We calculated the band gaps of 11 crystals of two elements. The method was PBEsol, and the program was FLEUR. The results are in the table. A prior relaxation with HSE06 supplied the crystal structures. No calculation was needed for the mean atomic mass. The formula fixed it. Band gaps from PBEsol are usually smaller than measured ones.

| crystal | structure | band gap (eV) | mean atomic mass (u) |
|---|---|---|---|
| TiO2 | rutile | 1.893 | 26.62 |
| HgSe | P3_221 | 1.286 | 139.78 |
| In2O3 | R-3c | 1.137 | 55.53 |
| MgTe | rock salt | 0.439 | 75.95 |
| MgS | wurtzite | 3.294 | 28.18 |
| BN | zinc blende | 4.298 | 12.41 |
| ZrS2 | Fd-3m | 0.409 | 51.78 |
| ZnS | P6_3mc | 1.950 | 48.72 |
| MnTe | zinc blende | 0.000 | 91.27 |
| Cu3As | ReO3 type | 0.862 | 66.39 |
| SiC | P6_3mc | 2.121 | 20.05 |

Mean atomic mass and band gap tended to move in opposite directions. A higher mean atomic mass usually came with a smaller band gap. Compare HgSe with ZrS2. The mean atomic mass of HgSe was 139.78 u, that of ZrS2 was 51.78 u. The band gap came to 1.286 eV and 0.409 eV. So the band gap of HgSe was larger, against the tendency. Of all the crystals, BN reached the largest band gap: 4.298 eV. MnTe had the smallest band gap: 0.000 eV.